# Crystals that contain selenium: transverse speed of sound, minimum optical phonon frequency and mean nearest-neighbour distance

This table lists transverse speed of sound, minimum optical phonon frequency and mean nearest-neighbour distance for 21 crystals that contain selenium, all calculated with PET-MAD-S 1.6+D3(BJ) in UPET 0.3.1.

| crystal | structure | transverse speed of sound (km/s) | min. optical phonon at Γ (cm⁻¹) | mean nearest-neighbour distance (Å) |
|---|---|---|---|---|
| KNaSe | P4/nmm | 2.066 | 84 | 3.056 |
| Sb2Te2Se | C2/m | 1.690 | 39 | 2.889 |
| Cd4HgTe3Se2 | R3m | 1.462 | 18 | 2.722 |
| NaLiSe | P4/nmm | 2.647 | 108 | 2.702 |
| Mg2HgTe2Se | Imm2 | 1.586 | 24 | 2.701 |
| YAgSe2 | P3m1 | 1.516 | 59 | 2.663 |
| Cd3HgSe2S2 | Pmm2 | 1.524 | 22 | 2.570 |
| Cd2SeS | P-4m2 | 1.652 | 45 | 2.566 |
| BaCd2SeC | P3m1 | 2.255 | 72 | 2.560 |
| AlCd2AgSe4 | I-42m | 1.731 | 33 | 2.482 |
| ZnInAsSe | R3m | 2.148 | 49 | 2.482 |
| Al2Ag2TeSe3 | C2 | 1.787 | 26 | 2.480 |
| AlGaAg2Se4 | I-4 | 1.780 | 30 | 2.454 |
| Zn2Cd3Se2S3 | R3m | 1.964 | 27 | 2.451 |
| AlGaSe3 | Cm | 2.322 | 58 | 2.422 |
| AlCuSeS | Cc | 2.691 | 65 | 2.292 |
| Ga2Cu2SeS3 | C2 | 2.574 | 64 | 2.288 |
| BeCdSeS | P3m1 | 2.317 | 75 | 2.287 |
| ZnCu2SiSeS3 | Cm | 2.675 | 69 | 2.217 |
| Zn3Be2SeS4 | R3m | 3.235 | 50 | 2.198 |
| BeCu2SiSeS3 | Cm | 3.151 | 94 | 2.177 |

The range of transverse speed of sound runs from 1.462 km/s for Cd4HgTe3Se2 up to 3.235 km/s for Zn3Be2SeS4. Transverse speed of sound and mean nearest-neighbour distance mostly pull in opposite directions in this table. NaLiSe and AlGaAg2Se4 don't follow the trend. The transverse speed of sound of NaLiSe is 2.647 km/s, that of AlGaAg2Se4 1.780 km/s, yet NaLiSe has the larger mean nearest-neighbour distance: 2.702 Å against 2.454 Å. There's a further exception with Cd3HgSe2S2 and KNaSe. The transverse speed of sound of KNaSe (2.066 km/s) is higher than that of Cd3HgSe2S2 (1.524 km/s), and yet the mean nearest-neighbour distance of KNaSe, 3.056 Å, is larger than that of Cd3HgSe2S2, 2.570 Å. Of the crystals listed, 3 contain beryllium. Their transverse speed of sound averages 2.901 km/s, against 2.004 km/s for the remaining ones.